### Calculated work function and density of states near the Fermi level of films with (101) faces

For 19 films with (101) faces, the work function and density of states near the Fermi level were calculated with PBEsol, using VASP, and are collected in the table below. The geometry of each crystal was taken from a previous relaxation with PBE.

```json
[
  {"crystal": "Al2Cu(101)", "crystal structure": "I4/mcm", "film": "9.5 Å", "work function (eV)": 4.58, "DOS within 0.2 eV of the Fermi level (states/eV per atom)": 0.4},
  {"crystal": "NiRu(101)", "crystal structure": "P4/mmm", "film": "10.6 Å", "work function (eV)": 5.22, "DOS within 0.2 eV of the Fermi level (states/eV per atom)": 1.5},
  {"crystal": "MoGe2(101)", "crystal structure": "I4/mmm", "film": "15.5 Å", "work function (eV)": 4.86, "DOS within 0.2 eV of the Fermi level (states/eV per atom)": 0.5},
  {"crystal": "PtSi4(101)", "crystal structure": "P4/nbm", "film": "7.3 Å", "work function (eV)": 4.65, "DOS within 0.2 eV of the Fermi level (states/eV per atom)": 0.3},
  {"crystal": "CuO(101)", "crystal structure": "P4_2/mmc", "film": "10.2 Å", "work function (eV)": 5.53, "DOS within 0.2 eV of the Fermi level (states/eV per atom)": 0.6},
  {"crystal": "WSi2(101)", "crystal structure": "I4/mmm", "film": "12.0 Å", "work function (eV)": 5.09, "DOS within 0.2 eV of the Fermi level (states/eV per atom)": 0.4},
  {"crystal": "PtW(101)", "crystal structure": "P4/mmm", "film": "11.4 Å", "work function (eV)": 5.32, "DOS within 0.2 eV of the Fermi level (states/eV per atom)": 1.0},
  {"crystal": "YCo2B2(101)", "crystal structure": "I4/mmm", "film": "13.3 Å", "work function (eV)": 4.88, "DOS within 0.2 eV of the Fermi level (states/eV per atom)": 0.5},
  {"crystal": "RhPb2(101)", "crystal structure": "I4/mcm", "film": "6.7 Å", "work function (eV)": 4.03, "DOS within 0.2 eV of the Fermi level (states/eV per atom)": 0.6},
  {"crystal": "Ti2Ag(101)", "crystal structure": "I4/mmm", "film": "11.4 Å", "work function (eV)": 3.50, "DOS within 0.2 eV of the Fermi level (states/eV per atom)": 1.1},
  {"crystal": "TiCu(101)", "crystal structure": "P4/nmm", "film": "8.3 Å", "work function (eV)": 4.35, "DOS within 0.2 eV of the Fermi level (states/eV per atom)": 1.0},
  {"crystal": "AlPt(101)", "crystal structure": "P4/mmm", "film": "12.8 Å", "work function (eV)": 4.95, "DOS within 0.2 eV of the Fermi level (states/eV per atom)": 0.3},
  {"crystal": "Zr2Ni(101)", "crystal structure": "I4/mcm", "film": "10.2 Å", "work function (eV)": 3.61, "DOS within 0.2 eV of the Fermi level (states/eV per atom)": 1.2},
  {"crystal": "CoNiSi4(101)", "crystal structure": "P4/mmm", "film": "9.3 Å", "work function (eV)": 5.07, "DOS within 0.2 eV of the Fermi level (states/eV per atom)": 0.2},
  {"crystal": "Mn2GaHg(101)", "crystal structure": "–", "film": "9 Å, Hg at the surface", "work function (eV)": 4.66, "DOS within 0.2 eV of the Fermi level (states/eV per atom)": 0.8},
  {"crystal": "CoIrSi4(101)", "crystal structure": "P4/mmm", "film": "12.8 Å", "work function (eV)": 5.06, "DOS within 0.2 eV of the Fermi level (states/eV per atom)": 0.3},
  {"crystal": "CsMn2P2(101)", "crystal structure": "I4/mmm", "film": "11.1 Å", "work function (eV)": 3.76, "DOS within 0.2 eV of the Fermi level (states/eV per atom)": 0.6},
  {"crystal": "MnGa(101)", "crystal structure": "–", "film": "9 Å, Ga at the surface", "work function (eV)": 4.62, "DOS within 0.2 eV of the Fermi level (states/eV per atom)": 0.7},
  {"crystal": "NiMo(101)", "crystal structure": "P4/nmm", "film": "10.9 Å", "work function (eV)": 4.93, "DOS within 0.2 eV of the Fermi level (states/eV per atom)": 1.3}
]
```

In this table, the density of states near the Fermi level and the work function show no clear relation to each other. The largest work function belongs to CuO(101), at 5.53 eV. The smallest work function belongs to Ti2Ag(101), at 3.50 eV.